## Effective electron mass and minimum direct gap for crystals that contain oxygen

Listed: 8 crystals that contain oxygen, with their effective electron mass and minimum direct gap from PBEsol calculations in Quantum ESPRESSO. The crystal structures were relaxed beforehand with PBE. The column of mean atomic mass is derived from the formula alone.

```
crystal    structure  mean atomic mass (u)  electron mass (mₑ)  minimum direct gap (eV)
Cs6IBrO2      P4/mmm                 103.6                 0.3                      0.3
In2O3           R-3c                  55.5                 0.1                      0.9
SrGeO3           R32                  41.6                 0.3                      1.5
BaTiO3          P4mm                  46.6                 0.6                      2.3
Li2TaNbO6       P4/m                  38.4                 0.4                      2.4
ZrTiPb2O6       P4mm                  64.9                 0.9                      2.4
MgSi2SnO7         C2                  28.3                 0.4                      3.2
CsReO4      I4_1/amd                  63.9                 2.5                      4.2
```

- Range of the effective electron mass: from 0.1 mₑ for In2O3 to 2.5 mₑ for CsReO4.
- Minimum direct gap and effective electron mass mostly rise together: a larger minimum direct gap usually means a larger effective electron mass.
- Counterexample: Li2TaNbO6 and BaTiO3. Minimum direct gap: 2.4 eV and 2.3 eV. Effective electron mass: 0.4 mₑ and 0.6 mₑ. So Li2TaNbO6 has the larger minimum direct gap and yet the smaller effective electron mass.